Below are maximum lasting d-shell moment and maximum instantaneous d-shell moment of 8 crystals that contain oxygen. None of the values is measured. They were computed in w2dynamics with PBEsol+DMFT. The geometries are PBEsol-relaxed. The DMFT results are for the paramagnetic state at 600 K. The mean atomic mass column needs no calculation. The formula alone fixes it.

```json
[
  {"crystal": "VPbO2", "structure": "R-3m", "mean atomic mass (u)": 73, "max. lasting moment of a d shell (μB)": 1.94, "max. instantaneous moment of a d shell (μB)": 2.156},
  {"crystal": "La2MnCdO6", "structure": "R-3", "mean atomic mass (u)": 54, "max. lasting moment of a d shell (μB)": 2.96, "max. instantaneous moment of a d shell (μB)": 3.163},
  {"crystal": "Ba2ScRuO6", "structure": "Fm-3m", "mean atomic mass (u)": 52, "max. lasting moment of a d shell (μB)": 2.31, "max. instantaneous moment of a d shell (μB)": 2.633},
  {"crystal": "CdCoO2", "structure": "P4/mmm", "mean atomic mass (u)": 51, "max. lasting moment of a d shell (μB)": 2.92, "max. instantaneous moment of a d shell (μB)": 2.933},
  {"crystal": "BaMn3O4", "structure": "Cmmm", "mean atomic mass (u)": 46, "max. lasting moment of a d shell (μB)": 4.74, "max. instantaneous moment of a d shell (μB)": 4.762},
  {"crystal": "CrSbO3", "structure": "R3c", "mean atomic mass (u)": 44, "max. lasting moment of a d shell (μB)": 2.89, "max. instantaneous moment of a d shell (μB)": 3.033},
  {"crystal": "Ca2CuO3", "structure": "Immm", "mean atomic mass (u)": 32, "max. lasting moment of a d shell (μB)": 0.75, "max. instantaneous moment of a d shell (μB)": 0.904},
  {"crystal": "TiVO4", "structure": "I4_1md", "mean atomic mass (u)": 27, "max. lasting moment of a d shell (μB)": 0.75, "max. instantaneous moment of a d shell (μB)": 1.572}
]
```

The trend is positive. A larger maximum lasting d-shell moment usually comes with a larger maximum instantaneous d-shell moment. The trend fails for CdCoO2 and CrSbO3. By maximum lasting d-shell moment, CdCoO2 is ahead: 2.92 μB against 2.89 μB. By maximum instantaneous d-shell moment, the result is smaller for CdCoO2: 2.933 μB against 3.033 μB.